**Computed effective hole mass, effective electron mass and transverse speed of sound for crystals of two elements**

What follows is a table of 9 crystals of two elements with their effective hole mass, effective electron mass and transverse speed of sound, each value calculated with r2SCAN+D3(BJ) in VASP 6.6.1.

| crystal | hole mass (mₑ) | electron mass (mₑ) | transverse speed of sound (km/s) |
|---|---|---|---|
| CdTe (zinc blende) | 0.21 | 0.1 | 1.56 |
| SrSe (rock salt) | 0.46 | 0.4 | 2.61 |
| AlAs (zinc blende) | 0.27 | 0.3 | 3.48 |
| As2O3 (Fd-3m) | 3.22 | 1.3 | 1.69 |
| SrS (rock salt) | 0.55 | 0.4 | 3.15 |
| GaAs (zinc blende) | 0.12 | 0.1 | 2.98 |
| BAs (zinc blende) | 0.22 | 0.3 | 5.15 |
| MgO (rock salt) | 0.90 | 0.4 | 6.26 |
| Mg3P2 (P-3m1) | 0.36 | 0.3 | 3.79 |

Of all the crystals in the table, MgO has the highest transverse speed of sound, at 6.26 km/s, while CdTe has the lowest, at 1.56 km/s. In this set of crystals, knowing the effective hole mass tells you little about the transverse speed of sound. With each step down the group for the one element that changes, the transverse speed of sound decreases, as the series BAs 5.15 km/s, AlAs 3.48 km/s, GaAs 2.98 km/s shows.